Crystals of space group P-42m: calculated volume per atom and elastic constant C44

Calculated volume per atom and elastic constant C44 are given below for 10 crystals of space group P-42m. All values were obtained with GFN1-xTB using tblite.

```
crystal	volume per atom (Å³)	C44 (GPa)
GeSnC14	7.30	263.47
B4As2PN	10.95	175.05
Sc2Ga5InN8	11.93	41.27
ScGa6InN8	12.76	55.04
YGa6InN8	12.96	38.96
B4SbAs2P	13.60	136.36
ScIn6BN8	13.97	37.54
Al4As2PN	18.88	32.22
Al4SbAsP2	22.21	23.94
Si14GeSn	22.61	52.05
```

The highest elastic constant C44 here belongs to GeSnC14 (263.47 GPa), and the lowest to Al4SbAsP2 (23.94 GPa). As a rule, though not always, a larger volume per atom comes with a lower elastic constant C44. Compare B4SbAs2P and Sc2Ga5InN8: the volume per atom is larger for B4SbAs2P (13.60 Å³ as opposed to 11.93 Å³), yet the elastic constant C44 of B4SbAs2P is higher, at 136.36 GPa against 41.27 GPa. The same departure is seen for Si14GeSn relative to ScIn6BN8, where Si14GeSn has the larger volume per atom (22.61 Å³ against 13.97 Å³) and yet an elastic constant C44 that is higher (52.05 GPa versus 37.54 GPa). Crystals that contain indium, of which there are 4, have a mean elastic constant C44 of 43.20 GPa. The rest average 113.85 GPa.